The table lists the elastic constant C12, elastic constant C33, density and mean nearest-neighbour distance of 20 crystals that contain phosphorus. All values were calculated with PET-MAD-S 1.6 in UPET.

\begin{tabular}{lrrrr}
\hline
crystal & C12 (GPa) & C33 (GPa) & density (g/cm³) & mean nearest-neighbour distance (Å) \\
\hline
Ga4P3N (R3m) & 62.17 & 209.29 & 4.472 & 2.202 \\
BaZn2AsP (P4mm) & 17.73 & 78.35 & 4.775 & 2.615 \\
In5Sb3PN (R3m) & 44.78 & 103.74 & 5.676 & 2.550 \\
In4B3P7 (R3m) & 50.64 & 222.42 & 4.353 & 2.201 \\
Al2InAsP4 (P3m1) & 68.99 & 119.26 & 3.433 & 2.384 \\
Ga2In2P3F3 (R3) & 44.96 & 52.52 & 4.198 & 2.230 \\
Au4PbP10 (R3m) & 43.66 & 161.36 & 7.023 & 2.291 \\
WP (WC type) & 144.79 & 486.57 & 12.286 & 2.459 \\
AlBSbP (P3m1) & 50.09 & 217.46 & 4.053 & 2.157 \\
Zn2SnPCl3 (P4/mmm) & 36.40 & 84.70 & 4.185 & 2.634 \\
Ge3Sn3P5N3 (P-6) & 27.45 & 144.76 & 4.499 & 2.137 \\
Cu3AgGe4P4S4 (R3m) & 49.02 & 147.48 & 4.466 & 2.235 \\
LaZn3As2P (P-6m2) & 47.44 & 180.77 & 4.377 & 2.426 \\
TaP (WC type) & 77.79 & 366.93 & 11.201 & 2.529 \\
BaPd2SbP (P4mm) & 12.47 & 61.06 & 7.120 & 2.698 \\
Ga5In3P8 (P3m1) & 50.07 & 165.74 & 4.385 & 2.404 \\
Ga2InP3 (P3m1) & 44.62 & 153.48 & 4.361 & 2.387 \\
BaCd2AsP (P4mm) & 14.83 & 58.39 & 5.166 & 2.769 \\
In6PN5 (P3m1) & 92.84 & 201.34 & 6.445 & 2.188 \\
Al3SbP2 (P3m1) & 42.12 & 141.77 & 3.148 & 2.419 \\
\hline
\end{tabular}

The highest elastic constant C12 in the table belongs to WP (144.79 GPa). The lowest elastic constant C12 belongs to BaPd2SbP (12.47 GPa). A trend links the two properties. When the elastic constant C12 is higher, the elastic constant C33 is usually higher as well. Compare Al2InAsP4 with LaZn3As2P. The elastic constant C12 of Al2InAsP4 is higher, at 68.99 GPa against 47.44 GPa. But its elastic constant C33 is lower, at 119.26 GPa against 180.77 GPa. Another exception involves Ga2In2P3F3 and Ge3Sn3P5N3. Ga2In2P3F3 has the higher elastic constant C12, with 44.96 GPa compared with 27.45 GPa for Ge3Sn3P5N3. Even so, its elastic constant C33 of 52.52 GPa is lower than the 144.76 GPa of Ge3Sn3P5N3. On average, the elastic constant C12 is 15.01 GPa for the 3 crystals that contain barium. For the rest, it is 57.52 GPa.